The formation energy and lattice parameter c of crystals of space group R-3m that contain boron

The table lists the formation energy and lattice parameter c of 11 crystals of space group R-3m that contain boron. All values were calculated with PBE in ABINIT.

| crystal | formation energy (eV/atom) | c (Å) |
|---|---|---|
| B6Sb | 0.0273 | 12.0669 |
| TaAl2B6 | -0.2240 | 10.2604 |
| Ta2AlB6 | -0.4547 | 10.2187 |
| Ta2VB6 | -0.6712 | 9.7776 |
| Y2HfB6 | -0.6901 | 11.1737 |
| Lu2ZrB6 | -0.7998 | 10.9087 |
| Zr2VB6 | -0.8475 | 10.2813 |
| Sc2TiB6 | -0.9009 | 10.2704 |
| ScTi2B6 | -0.9817 | 9.9697 |
| Zr2TiB6 | -0.9984 | 10.3780 |
| ZrTi2B6 | -1.0115 | 10.0610 |

The formation energy is highest for B6Sb and lowest for ZrTi2B6. The values are 0.0273 eV/atom and -1.0115 eV/atom. The formation energy and the lattice parameter c are not clearly related here. 4 crystals in the table contain titanium. Their mean formation energy is -0.9731 eV/atom. The others average -0.5229 eV/atom.